# Density and mean nearest-neighbour distance of crystals that contain ruthenium

The table lists the density and mean nearest-neighbour distance of 8 crystals that contain ruthenium, calculated with CHGNet 0.3.0 in the chgnet package. The mean atomic mass is not a result of the calculations but follows from the formula.

\begin{tabular}{lrrr}
\hline
crystal & mean atomic mass (u) & density (g/cm³) & mean nearest-neighbour distance (Å) \\
\hline
RuW7 (Im-3m) & 173 & 18.02 & 2.749 \\
IrRu (P4/mmm) & 147 & 17.13 & 2.719 \\
PtRu2 (CdI2 type) & 132 & 15.06 & 2.655 \\
IrRu2 (CdI2 type) & 131 & 15.38 & 2.678 \\
IrRu4 (P-3m1) & 119 & 14.08 & 2.665 \\
AgRu (R-3m) & 104 & 10.75 & 2.747 \\
RuSe2 (rutile) & 86 & 6.96 & 2.468 \\
SrRuO3 (I4/mcm) & 47 & 6.27 & 2.122 \\
\hline
\end{tabular}

SrRuO3 shows the lowest density, 6.27 g/cm³, and RuW7 the highest, 18.02 g/cm³. The table shows a tendency for the density to increase with the mean atomic mass. PtRu2 breaks the pattern relative to IrRu2. Its mean atomic mass is higher (132 u against 131 u), and still its density is lower (15.06 g/cm³ against 15.38 g/cm³). The mean density is 15.53 g/cm³ for the 3 crystals that contain iridium and 11.41 g/cm³ for all others.